Using r2SCAN in VASP 6.6.1, I worked out the surface energy, band gap, electron affinity and ionisation energy for 8 films that contain germanium, and these calculated values make up the table below.

| crystal | crystal structure | film | surface energy (J/m²) | band gap (eV) | electron affinity (eV) | ionisation energy (eV) |
|---|---|---|---|---|---|---|
| HfGeO4(100) | Cmmm | 9.7 Å | 1.232 | 1.3 | 6.79 | 8.044 |
| GeO2(110) | I-42d | 9.0 Å | 1.611 | 2.9 | 5.61 | 8.463 |
| Al2Ga2GeO8(001) | C2/m | 15.2 Å | 1.610 | 2.1 | 4.88 | 7.002 |
| SrGeTeO6(11-20) | P312 | 10.2 Å | 1.266 | 2.3 | 4.77 | 7.096 |
| CdCu2GeSe4(100) | I-42m | 5.7 Å | 0.659 | 1.0 | 4.42 | 5.438 |
| Ge3Sn2Te4Se(11-20) | R3m | 6.4 Å | 0.348 | 0.7 | 4.22 | 4.960 |
| SiGeN2O(010) | Cc | 8.5 Å | 2.009 | 2.8 | 3.97 | 6.801 |
| Mg2Ge(111) | antifluorite | 7.4 Å | 0.666 | 1.0 | 2.41 | 3.426 |

Of the crystals in the table, GeO2(110) has the largest band gap (2.9 eV) and Ge3Sn2Te4Se(11-20) has the smallest band gap (0.7 eV). In most cases a higher surface energy goes with a larger band gap. Al2Ga2GeO8(001) goes against this. Its surface energy is higher than that of SrGeTeO6(11-20) (1.610 J/m² against 1.266 J/m²), yet its band gap is smaller (2.1 eV against 2.3 eV). The mean band gap is 2.3 eV for the 5 crystals that contain oxygen and 0.9 eV for all the others.